This table brings together the effective electron mass and band gap of 11 crystals that contain oxygen. The numbers come from calculations with rSCAN in Quantum ESPRESSO. We took structures that had already been relaxed with PBE.

```
crystal,electron mass (mₑ),band gap (eV)
Li2TaPO6 (R-3),1.23,3.667
Sc2Ti2O7 (Fd-3m),1.16,2.820
NbAlO4 (Cmmm),0.90,1.837
Ba2SrZrTi2O9 (Cmmm),0.70,2.557
Ag2CO3 (P2_1/m),0.68,0.729
K3SO2 (P3),0.68,2.014
TaNbO5 (Cm),0.58,2.598
YAlO3 (cubic perovskite),0.48,3.386
Cs6IClO2 (P-6m2),0.38,1.931
Cs3IO (P6_3/mmc),0.35,1.824
MgO (rock salt),0.35,5.211
```

MgO stands out with the largest band gap in the table (5.211 eV), and Ag2CO3 has the smallest band gap (0.729 eV). The effective electron mass does not follow the band gap in any obvious way here. The calculations cover every crystal listed, but they don't show whether each one can be made, and some exist only on paper so far.